Consider the following 14 crystals that contain silicon. Their effective electron mass and band gap were calculated using SIESTA at the PBEsol level, and the results are given in the table. The crystal structures had been relaxed beforehand with LDA. We should add that the mean atomic mass comes from the formula of each crystal rather than from the calculations.

| crystal | structure | electron mass (mₑ) | band gap (eV) | mean atomic mass (u) |
|---|---|---|---|---|
| LaY2ScSi4O14 | C2 | 2.27 | 4.688 | 31.73 |
| Hf2SiGeO8 | I-4 | 1.17 | 4.491 | 48.81 |
| TaAlSi2O8 | I-4m2 | 1.15 | 3.825 | 32.67 |
| ScTaSi2O8 | I-4m2 | 1.54 | 3.649 | 34.17 |
| HfSiSnO6 | P2 | 0.82 | 3.581 | 46.81 |
| LuTaSi2O8 | I-4m2 | 1.67 | 3.521 | 45.01 |
| YTaSi2O8 | I-4m2 | 1.72 | 3.440 | 37.83 |
| Hf3Si3N8 | R3 | 1.02 | 2.711 | 52.27 |
| Zr3Si3N8 | R3 | 1.13 | 2.399 | 33.57 |
| SiGeSn2O8 | I-4 | 0.22 | 1.767 | 38.84 |
| HfSi2GeSn2N8 | Pm | 0.32 | 1.742 | 46.91 |
| HfSi7C8 | P3m1 | 1.11 | 0.871 | 29.45 |
| ZrSi7C8 | P3m1 | 1.00 | 0.807 | 23.99 |
| Si9Ge | R3m | 0.26 | 0.416 | 32.54 |

As a general tendency, where the effective electron mass is larger, the band gap is larger too. Compare YTaSi2O8 with TaAlSi2O8. The effective electron mass of YTaSi2O8 is larger (1.72 mₑ against 1.15 mₑ), while its band gap is smaller (3.440 eV against 3.825 eV). No crystal in the table exceeds the band gap of LaY2ScSi4O14, which is 4.688 eV, and none falls below that of Si9Ge, which is 0.416 eV.